## Computed mean nearest-neighbour distance and band gap for crystals that contain oxygen

What we had here were 10 crystals that contain oxygen, and for each of them we calculated the mean nearest-neighbour distance and band gap with r2SCAN-L, using VASP 6.6.1.

| crystal | structure | mean nearest-neighbour distance (Å) | band gap (eV) |
|---|---|---|---|
| SrZrO3 | R-3c | 2.18 | 3.9 |
| Si3SnO8 | Cmmm | 1.81 | 3.8 |
| TiO2 | Fd-3m | 1.81 | 3.4 |
| GeO2 | P4_12_12 | 1.76 | 3.6 |
| BaMoO3 | cubic perovskite | 2.19 | 0.0 |
| HfSiO4 | I4_1/amd | 1.71 | 5.6 |
| Sc3InO | Pm-3m | 2.40 | 0.0 |
| GeO2 | P3_121 | 1.75 | 3.6 |
| AlWO4 | Cmmm | 1.90 | 0.0 |
| SiO2 | P6_322 | 1.61 | 5.8 |

On the whole, mean nearest-neighbour distance and band gap pulled in opposite directions here. Where the mean nearest-neighbour distance was larger, the band gap was mostly smaller. One exception was SrZrO3 against TiO2. SrZrO3 had the larger mean nearest-neighbour distance (2.18 Å against 1.81 Å), yet its band gap was larger, 3.9 eV against 3.4 eV.

SrZrO3 had a mean nearest-neighbour distance of 2.18 Å and BaMoO3 one of 2.19 Å, nearly equal, yet the band gap of SrZrO3 was 3.9 eV and that of BaMoO3 was 0.0 eV. The 3 crystals that contain silicon had a mean band gap of 5.1 eV, compared with 2.1 eV for the others.